Table of maximum shift of a host atom, outward shift of the neighbours and density of states near the Fermi level for point defects in crystals that contain niobium

We use VASP to calculate, with r2SCAN, the maximum shift of a host atom, outward shift of the neighbours and density of states near the Fermi level of 10 point defects in crystals that contain niobium. The table collects the results.

```
crystal      crystal structure                                      defect  max. shift of a host atom (Å)  mean outward shift of neighbours (Å)  DOS within 0.4 eV of the Fermi level (states/eV per atom)
Ti2TaNbC4                  R3m         Ti-on-Nb antisite, cell of 32 atoms                          0.024                                −0.022                                                      0.271
HfTaNbC3                  P3m1         Hf-on-Nb antisite, cell of 24 atoms                          0.025                                 0.017                                                      0.262
Ti2TaNbAl12               Pmmm  Al vacancy (site 1 of 6), cell of 31 atoms                          0.060                                −0.024                                                      0.412
TiTaNb2C4                 P2/m                Ta vacancy, cell of 31 atoms                          0.095                                 0.059                                                      0.263
TaNbW2                    Pmmm                Nb vacancy, cell of 31 atoms                          0.102                                −0.075                                                      0.706
TaNb2C3                 I4/mmm          C-on-Nb antisite, cell of 30 atoms                          0.125                                 0.035                                                      0.272
TaNbN2                      Cm  Ta vacancy (site 1 of 2), cell of 23 atoms                          0.165                                 0.136                                                      0.194
NbMoC2                   P-3m1                Nb vacancy, cell of 35 atoms                          0.169                                 0.110                                                      0.553
Ti5Nb3Si8                 Cmmm  Ti vacancy (site 3 of 3), cell of 31 atoms                          0.188                                −0.086                                                      0.588
NbSi3C4                   P3m1         Si-on-Nb antisite, cell of 32 atoms                          0.210                                −0.167                                                      0.167
```

The density of states near the Fermi level ranges from 0.167 states/eV per atom for the Si-on-Nb antisite in NbSi3C4 to 0.706 states/eV per atom for the Nb vacancy in TaNbW2. Knowing the outward shift of the neighbours of a crystal in this table tells us little about its density of states near the Fermi level. The mean density of states near the Fermi level comes to 0.298 states/eV per atom for the 6 crystals that contain carbon, against 0.475 states/eV per atom for the rest.